# Calculated volume per atom and formation energy across crystals that contain nitrogen

Using PET-MAD-S 1.6 in UPET, we calculated the volume per atom and formation energy of 11 crystals that contain nitrogen, and the results are listed below.

```json
[
  {"crystal": "In3Au3P2N2", "structure": "P4mm", "volume per atom (Å³)": 19.3, "formation energy (eV/atom)": 0.57},
  {"crystal": "Au4NCl", "structure": "I-4m2", "volume per atom (Å³)": 18.5, "formation energy (eV/atom)": 0.53},
  {"crystal": "Ga3Sb3As2N4", "structure": "P3m1", "volume per atom (Å³)": 19.4, "formation energy (eV/atom)": 0.28},
  {"crystal": "ScAlIn4As2N4", "structure": "P3m1", "volume per atom (Å³)": 18.0, "formation energy (eV/atom)": -0.34},
  {"crystal": "AlIn2N3", "structure": "P3m1", "volume per atom (Å³)": 13.8, "formation energy (eV/atom)": -0.51},
  {"crystal": "YAlInN3", "structure": "P3m1", "volume per atom (Å³)": 11.8, "formation energy (eV/atom)": -0.98},
  {"crystal": "ZrMoN2", "structure": "P-3m1", "volume per atom (Å³)": 11.3, "formation energy (eV/atom)": -0.99},
  {"crystal": "TiNbN2", "structure": "R3m", "volume per atom (Å³)": 12.6, "formation energy (eV/atom)": -1.31},
  {"crystal": "Zr4CN2", "structure": "I-4m2", "volume per atom (Å³)": 14.2, "formation energy (eV/atom)": -1.53},
  {"crystal": "YSc2InN4", "structure": "Pmm2", "volume per atom (Å³)": 12.5, "formation energy (eV/atom)": -1.56},
  {"crystal": "ScHf3N4", "structure": "Pm-3m", "volume per atom (Å³)": 11.5, "formation energy (eV/atom)": -2.04}
]
```

A higher formation energy mostly comes with a larger volume per atom in this table, though not in every case. Exceptions exist. For YAlInN3, the formation energy is -0.98 eV/atom and the volume per atom 11.8 Å³, for Zr4CN2 they are -1.53 eV/atom and 14.2 Å³, so the formation energy of YAlInN3 is higher while its volume per atom is smaller.

Another pair that does not follow the trend is ZrMoN2 and YSc2InN4. The higher formation energy belongs to ZrMoN2, -0.99 eV/atom against -1.56 eV/atom, but ZrMoN2 has the smaller volume per atom, 11.3 Å³ against 12.5 Å³. Of all entries, Ga3Sb3As2N4 has the largest volume per atom at 19.4 Å³, and ZrMoN2 has the smallest volume per atom at 11.3 Å³.